### Table of mean nearest-neighbour distances for crystals of space group P-6m2 that contain germanium

Using GPAW 26.7.0, the mean nearest-neighbour distances of the 13 crystals of space group P-6m2 that contain germanium collected in this table were computed with r2SCAN. The mean atomic mass is not a calculated result but follows directly from the chemical formula.

| crystal | mean atomic mass (u) | mean nearest-neighbour distance (Å) |
|---|---|---|
| ZnAl2GeO6 | 28.8 | 1.848 |
| KSrGeO3F | 38.0 | 2.033 |
| Cd3Ge3B2C2 | 60.1 | 2.198 |
| Ni4SiGe | 55.9 | 2.329 |
| AlInGe4N2 | 57.5 | 2.367 |
| Si5Ge | 35.5 | 2.368 |
| ZrCo6Si3Ge3 | 57.5 | 2.379 |
| SiGe | 50.4 | 2.385 |
| HfCo6Si2Ge4 | 67.6 | 2.396 |
| SiGe3 | 61.5 | 2.414 |
| Ru3Ge2 | 89.7 | 2.459 |
| Ge3Sn | 84.1 | 2.497 |
| ZrWGe2 | 105.1 | 2.572 |

Crystals with a higher mean atomic mass tend to have a larger mean nearest-neighbour distance as well. An exception is Cd3Ge3B2C2: its mean atomic mass (60.1 u) is higher than that of SiGe (50.4 u), yet its mean nearest-neighbour distance, 2.198 Å, is smaller than that of SiGe (2.385 Å). At the upper end of the range of mean nearest-neighbour distance lies ZrWGe2 with 2.572 Å, and at the lower end ZnAl2GeO6 with 1.848 Å.